Table of density and density of states near the Fermi level for crystals that contain silicon

This section reports density and density of states near the Fermi level of 8 crystals that contain silicon, computed with BLYP in VASP. The mean atomic mass requires no calculation beyond the formula of each crystal.

```json
[
  {"crystal": "WSiAs", "structure": "P4/nmm", "mean atomic mass (u)": 95.62, "density (g/cm³)": 9.5, "DOS within 0.2 eV of the Fermi level (states/eV per atom)": 0.54},
  {"crystal": "TaSiAs", "structure": "P4/nmm", "mean atomic mass (u)": 94.65, "density (g/cm³)": 9.1, "DOS within 0.2 eV of the Fermi level (states/eV per atom)": 0.29},
  {"crystal": "TiTaSi", "structure": "P-62m", "mean atomic mass (u)": 85.63, "density (g/cm³)": 8.7, "DOS within 0.2 eV of the Fermi level (states/eV per atom)": 0.90},
  {"crystal": "Ti3TaSi2Ge2", "structure": "Pmmm", "mean atomic mass (u)": 65.75, "density (g/cm³)": 6.5, "DOS within 0.2 eV of the Fermi level (states/eV per atom)": 0.62},
  {"crystal": "NbSiAs", "structure": "P4/nmm", "mean atomic mass (u)": 65.30, "density (g/cm³)": 6.3, "DOS within 0.2 eV of the Fermi level (states/eV per atom)": 0.24},
  {"crystal": "CoNi3Si4", "structure": "R3", "mean atomic mass (u)": 43.42, "density (g/cm³)": 6.0, "DOS within 0.2 eV of the Fermi level (states/eV per atom)": 0.40},
  {"crystal": "V3Si", "structure": "Pm-3n", "mean atomic mass (u)": 45.23, "density (g/cm³)": 5.6, "DOS within 0.2 eV of the Fermi level (states/eV per atom)": 1.67},
  {"crystal": "SiC", "structure": "Pmma", "mean atomic mass (u)": 20.05, "density (g/cm³)": 3.0, "DOS within 0.2 eV of the Fermi level (states/eV per atom)": 0.25}
]
```

- At the upper end of the density of states near the Fermi level range is V3Si with 1.67 states/eV per atom. At the lower end is NbSiAs with 0.24 states/eV per atom.
- No clear relation between the mean atomic mass and the density of states near the Fermi level is apparent in this table.
- Averaged over the 3 crystals that contain arsenic, the density of states near the Fermi level is 0.36 states/eV per atom, against 0.77 states/eV per atom for the remaining crystals.